# Results for films with (11-20) faces: surface energy, electron affinity, ionisation energy and minimum direct gap

Calculations with PBEsol in VASP were made for 12 films with (11-20) faces, and the surface energy, electron affinity, ionisation energy and minimum direct gap obtained from them are listed below.

```
crystal             crystal structure    film  surface energy (J/m²)  electron affinity (eV)  ionisation energy (eV)  minimum direct gap (eV)
Cd2Pb3Te4Se(11-20)               R-3m   4.4 Å                  0.208                     3.9                    4.98                      1.1
InAgSe2(11-20)                   R-3m   3.9 Å                  0.228                     3.6                    5.92                      2.3
MgCdTe2(11-20)                    R3m   4.6 Å                  0.279                     3.3                    5.67                      2.4
Zn4HgS5(11-20)                    R3m   3.8 Å                  0.338                     3.7                    5.98                      2.3
LiAlS2(11-20)                     R3m   7.5 Å                  0.387                     3.6                    6.11                      2.7
AlInAs2(11-20)                   P3m1  10.4 Å                  0.553                     4.0                    5.18                      1.2
GaBP2(11-20)                     P3m1   7.0 Å                  0.624                     4.3                    5.18                      1.1
LaAgO2(11-20)                    R-3m   3.8 Å                  0.640                     1.9                    4.70                      3.0
Al4AsP3(11-20)                    R3m   3.9 Å                  0.761                     3.8                    5.94                      2.2
ScInO3(11-20)                    P3m1   8.4 Å                  1.325                     3.8                    5.94                      2.2
Y2ScInN4(11-20)                   R3m   6.7 Å                  2.044                     2.5                    3.62                      1.1
LiAlO2(11-20)                    R-3m  11.2 Å                  2.212                     2.2                    5.86                      3.6
```

Crystals that contain oxygen, of which there were 3, had a mean minimum direct gap of 2.9 eV, compared with 1.8 eV for all others. The electron affinity and the minimum direct gap largely ran against each other: a larger electron affinity usually came with a smaller minimum direct gap. This did not hold for Zn4HgS5(11-20) and Y2ScInN4(11-20). The electron affinity of Zn4HgS5(11-20) was larger (3.7 eV against 2.5 eV), while its minimum direct gap was larger (2.3 eV against 1.1 eV).